Below, 13 crystals of three elements are listed together with their minimum optical phonon frequency and Poisson's ratio, which were obtained from LDA calculations in Quantum ESPRESSO. The values of mean atomic mass were obtained from the formula, not from the calculations.

| crystal | min. optical phonon at Γ (cm⁻¹) | Poisson's ratio | mean atomic mass (u) |
|---|---|---|---|
| Al2PN (R-3m) | 229.99 | 0.3360 | 24.7 |
| SiSe2O6 (P2_1/c) | 85.19 | 0.2104 | 31.3 |
| MgBe2As2 (P-3m1) | 98.63 | 0.2539 | 38.4 |
| Al2AsP (R-3m) | 139.58 | 0.2891 | 40.0 |
| ScInO3 (R3c) | 143.77 | 0.3229 | 41.6 |
| Al3As2P (Imm2) | 93.43 | 0.2715 | 43.6 |
| HfTi2C3 (I4/mmm) | 182.98 | 0.2127 | 51.7 |
| SiSn3C4 (P-43m) | 142.39 | 0.2313 | 54.0 |
| BaTiS3 (R3m) | 64.31 | 0.3056 | 56.3 |
| AgBiF4 (R-3m) | 47.87 | 0.3643 | 65.5 |
| In3AsP2 (I-4m2) | 53.91 | 0.2964 | 80.2 |
| AlIn2As3 (P-3m1) | 59.25 | 0.3387 | 80.2 |
| MoTeSe (P-6m2) | 29.14 | 0.1955 | 100.8 |

The mean atomic mass does not follow the Poisson's ratio in any clear way here. A mean Poisson's ratio of 0.3193 is found for the 3 crystals that contain indium, compared with 0.2670 for the rest. The Poisson's ratio is nearly the same for Al2PN (0.3360) and AlIn2As3 (0.3387), but the mean atomic mass differs clearly: 24.7 u against 80.2 u. Of all entries, AgBiF4 has the highest Poisson's ratio, at 0.3643, while MoTeSe has the lowest, at 0.1955.